Calculated values (rev-vdW-DF2, VASP 6.6.1) of the distance to the site's neighbours and change in volume per atom for 17 point defects in crystals that contain tellurium follow.

| crystal | crystal structure | defect | mean distance to neighbours (Å) | change in volume (%) |
|---|---|---|---|---|
| MoTeS | Cm | 25% Bi | 2.985 | 7.8 |
| WMoTe2Se2 | Pm | 12.5% I | 2.824 | 3.6 |
| Ga4TeSe2S | P3m1 | Cl-doped, cell of 32 atoms | 2.640 | 1.3 |
| Al2TeSe | P3m1 | Ge-doped, cell of 32 atoms | 2.610 | 0.5 |
| NbWTe2Se2 | P-6m2 | 11.1% Ta | 2.767 | 0.2 |
| WSnTe4 | P-6m2 | In-doped, cell of 24 atoms | 3.121 | 0.0 |
| TaMoTe3S | P3m1 | 8.33% Bi | 2.901 | -0.2 |
| InSiTe3 | P-31m | Sn-doped, cell of 30 atoms | 3.088 | -0.2 |
| GeBi2Sb2Te7 | P3m1 | Zr-doped, cell of 36 atoms | 2.954 | -0.2 |
| GeSb4Te7 | P-3m1 | Sn-doped, cell of 36 atoms | 3.140 | -0.5 |
| W4Te3S5 | P3m1 | 11.1% Sb | 2.800 | -0.5 |
| CrTe2 | P-3m1 | Se-doped, cell of 27 atoms | 2.463 | -1.2 |
| SnPbTe2 | Amm2 | Sb-doped, cell of 24 atoms | 3.102 | -1.3 |
| Ge2Sb2Te5 | P-3m1 | 12.5% Ti | 2.856 | -1.4 |
| TaWTe4 | P-6m2 | 25% Br, −3% biaxial strain in the (0001) plane | 2.720 | -1.9 |
| GaInTe2 | P3m1 | 16.7% Br | 3.000 | -3.0 |
| Sb4Te5Se | P2/m | 25% Si | 2.875 | -5.7 |

The largest change in volume per atom in the table belongs to MoTeS with 25% Bi (7.8 %), the smallest to Sb4Te5Se with 25% Si (-5.7 %). In this table, distance to the site's neighbours and change in volume per atom show no clear relation. The distance to the site's neighbours hardly separates MoTeS with 25% Bi (2.985 Å) from GaInTe2 with 16.7% Br (3.000 Å). Their change in volume per atom does: 7.8 % against -3.0 %. For the 3 crystals that contain molybdenum, the mean change in volume per atom is 3.7 %, against -1.0 % for the others.